This table holds calculated values, not measured ones: the density of states near the Fermi level and volume per atom of 7 crystals of space group P2/m, obtained with PBEsol in VASP 6.6.1. The mean atomic mass is given by the formula and does not depend on the calculations. Keep in mind that some of these crystals exist only on paper, and that these calculations do not show whether all of them can be made.

```
crystal     mean atomic mass (u)  DOS within 0.2 eV of the Fermi level (states/eV per atom)  volume per atom (Å³)
CuAgAu2Sn4                130.02                                                      0.333                21.436
Ni2CuAgSn4                 95.46                                                      0.407                18.417
V2PNO                      32.57                                                      0.794                14.473
CrNiPdPt                  103.05                                                      1.343                13.356
TiTa2VB4                   62.99                                                      0.270                11.141
CoNiPd2O4                  49.31                                                      0.532                10.261
CrCoB8                     19.74                                                      0.348                 7.144
```

Crystals with a larger volume per atom mostly have a higher mean atomic mass as well. The tendency does not hold for V2PNO and TiTa2VB4. The volume per atom of V2PNO is 14.473 Å³ and that of TiTa2VB4 is 11.141 Å³, but the mean atomic mass of V2PNO, 32.57 u, is lower than the 62.99 u of TiTa2VB4.